Computed values for crystals that contain calcium: Poisson's ratio and formation energy

Calculations with MACE-MPA-0 in MACE 0.3.16 give the Poisson's ratio and formation energy of the 9 crystals that contain calcium listed in the table below.

```
crystal     structure  Poisson's ratio  formation energy (eV/atom)
SrCaNb2O6        Pmm2           0.3317                     -2.8699
CaZn5O6          P3m1           0.4329                     -1.7520
Ca2MgSe3         Immm           0.2377                     -1.7422
Ca3PbO          Pm-3m           0.2002                     -1.6153
Ca3ZnO          Pm-3m           0.2490                     -1.2775
CaZnPt3O8         R3m           0.3771                     -1.2063
CaZrSb2          R-3m           0.2425                     -0.8074
BaCaPd4As4     I4/mmm           0.2821                     -0.7253
CaLi4N2      I4_1/amd           0.2550                     -0.5319
```

The formation energy spans a range from -2.8699 eV/atom for SrCaNb2O6 up to -0.5319 eV/atom for CaLi4N2. For the crystals at hand, the Poisson's ratio does not follow the formation energy in any recognisable way.

These calculations do not tell us whether every crystal listed can be made. Some of them have so far existed only on paper.